Computed volume per atom, density and lattice thermal conductivity at 300 K for a set of crystals of space group R-3m

The volume per atom, density and lattice thermal conductivity at 300 K given here for 14 crystals of space group R-3m were obtained by calculation, with PET-OMat-S+D3(BJ) as the method and UPET as the code. The mean atomic mass is taken from the chemical formula and does not depend on the calculations.

```
crystal	volume per atom (Å³)	mean atomic mass (u)	density (g/cm³)	lattice thermal conductivity at 300 K (W/(m K))
B6O	7.25	11.6	2.645	229.7
B6P	8.57	13.7	2.653	205.2
B6As	9.09	20.0	3.650	119.5
ZnSiN2	8.56	30.4	5.895	13.0
AlCuO2	9.94	30.6	5.117	56.5
GaCuO2	11.11	41.3	6.177	22.4
InAlN2	10.42	42.5	6.762	8.4
ScInN2	11.96	46.9	6.520	9.7
Mg2PI	22.69	51.6	3.779	2.6
CdCl2	25.21	61.1	4.025	2.5
Sr2IN	26.39	79.0	4.972	3.3
Sr2PI	33.52	83.3	4.125	2.4
CdBr2	29.20	90.7	5.160	1.7
Sr2AsI	34.92	94.3	4.482	2.0
```

- As a broad tendency, the crystals with a higher mean atomic mass are the ones with a lower lattice thermal conductivity at 300 K, though not in every case.
- The tendency does not hold for AlCuO2 and ZnSiN2. Here the crystal with the higher mean atomic mass is AlCuO2 (30.6 u against 30.4 u), but the lattice thermal conductivity at 300 K of AlCuO2 (56.5 W/(m K)) is higher than that of ZnSiN2 (13.0 W/(m K)).
- For the 3 entries that contain boron, the lattice thermal conductivity at 300 K averages 184.8 W/(m K), compared with 11.3 W/(m K) for all other entries.